Crystals that contain gallium: mean nearest-neighbour distances

The table below lists the mean nearest-neighbour distances of 11 crystals that contain gallium, calculated with PET-OMat-S in UPET 0.3.1. The mean atomic mass is not a result of the calculations. It follows directly from the formula.

```
crystal       structure  mean nearest-neighbour distance (Å)  mean atomic mass (u)
Mn2GaInNi4         R-3m                               2.4818                    66
Al3GaInBN6           Cm                               1.8145                    30
Ga2InN3              R3                               1.9994                    49
Ga2Si3Ge           F222                               2.5708                    49
Ga4Fe             Im-3m                               2.4132                    67
Mg2Sc2GaInC4      I-42m                               2.2422                    37
Ga6Sb5As             Cm                               2.6248                    92
GaNi2Sb          Pmn2_1                               2.4565                    77
Al5GaSb6             Cm                               2.6950                    78
MgGa2Se2S2           C2                               2.3766                    55
Al2Ga3In3P8        P3m1                               2.4263                    53
```

There is a general tendency for the mean nearest-neighbour distance to be larger in crystals whose mean atomic mass is higher, with some departures. Compare Ga4Fe with Ga2Si3Ge. The mean atomic mass is 67 u for Ga4Fe and 49 u for Ga2Si3Ge, so it is higher for Ga4Fe, yet the mean nearest-neighbour distance of Ga4Fe, 2.4132 Å, is smaller than the 2.5708 Å of Ga2Si3Ge. The largest mean nearest-neighbour distance in the table belongs to Al5GaSb6 (2.6950 Å), and the smallest to Al3GaInBN6 (1.8145 Å).